**Exercise: formation energy, lattice parameter a, band gap and density for a set of crystals of space group P3m1 that contain germanium**

In the table, 10 crystals of space group P3m1 that contain germanium appear with their formation energy, lattice parameter a, band gap and density. Each value was calculated with rVV10 in Quantum ESPRESSO.

```
crystal	formation energy (eV/atom)	a (Å)	band gap (eV)	density (g/cm³)
SiGeP2	-0.060	3.6266	0.9	2.84
ScInGe2S5	-0.890	3.7935	0.0	3.83
Ge2SeS3	-0.239	3.5217	0.0	4.23
SiGe3	0.041	4.0215	0.0	4.39
In3GeSbS7	-0.542	3.8973	0.5	4.57
SiGe3C2	0.350	3.1475	0.0	4.65
ScGaGe2Te5	-0.401	4.1765	0.0	5.62
ScInGe2Te5	-0.413	4.2779	0.0	5.74
AlGe2SbTe5	-0.156	4.2588	0.0	5.77
ScGeSnSbTe5	-0.432	4.3394	0.4	5.79
```

The table showed a tendency for the lattice parameter a to be larger in crystals whose density was higher. One exception was SiGe3C2. Its density of 4.65 g/cm³ was higher than the 3.83 g/cm³ of ScInGe2S5, but its lattice parameter a of 3.1475 Å was smaller than the 3.7935 Å of ScInGe2S5.

Averaged over the 4 crystals that contain tellurium, the lattice parameter a was 4.2631 Å. The remaining crystals averaged 3.6680 Å. Reading down the column, we found the largest lattice parameter a for ScGeSnSbTe5 (4.3394 Å) and the smallest lattice parameter a for SiGe3C2 (3.1475 Å).